What follows is a table of 13 crystals of space group I4/mmm. The formation energy, Debye temperature, minimum optical phonon frequency and mean nearest-neighbour distance given for each were calculated in the unnamed plane-wave code with PBEsol.

```
crystal   formation energy (eV/atom)  elastic Debye temperature (K)  min. optical phonon at Γ (cm⁻¹)  mean nearest-neighbour distance (Å)
SrCaSb                         -0.96                         254.44                               64                                 3.31
Ti6Ta                           0.09                         260.38                               66                                 2.79
NbPt8                          -0.40                         300.38                               92                                 2.74
V4Pd5                          -0.20                         317.63                               93                                 2.64
ThRu2Si2                       -0.96                         401.01                              109                                 2.54
MnCo5Ni2                        0.02                         530.27                              126                                 2.45
WMo8                           -0.01                         452.92                              126                                 2.71
Hf2TaC3                        -0.92                         579.96                              140                                 2.24
Ti2GaCu                        -0.33                         349.60                              145                                 2.71
Zr4CN3                         -1.72                         701.02                              159                                 2.28
V8Cr                           -0.02                         339.90                              161                                 2.52
NiCu2Ru                         0.29                         377.94                              171                                 2.54
Ti2VC3                         -0.79                         960.93                              259                                 2.09
```

The minimum optical phonon frequency spans a range from 64 cm⁻¹ for SrCaSb up to 259 cm⁻¹ for Ti2VC3. As a broad tendency, the crystals with the higher minimum optical phonon frequency are those with the smaller mean nearest-neighbour distance, but the tendency admits exceptions. One departure from the rule is found in NiCu2Ru, whose minimum optical phonon frequency of 171 cm⁻¹ is higher than the 140 cm⁻¹ of Hf2TaC3, while its mean nearest-neighbour distance of 2.54 Å is larger than the 2.24 Å of Hf2TaC3. Another departure concerns Ti2GaCu and ThRu2Si2. Although Ti2GaCu has the higher minimum optical phonon frequency of the two, 145 cm⁻¹ as opposed to 109 cm⁻¹, it shows the larger mean nearest-neighbour distance: 2.71 Å against 2.54 Å for ThRu2Si2. The 3 crystals that contain carbon have a mean minimum optical phonon frequency of 186 cm⁻¹, the others one of 115 cm⁻¹.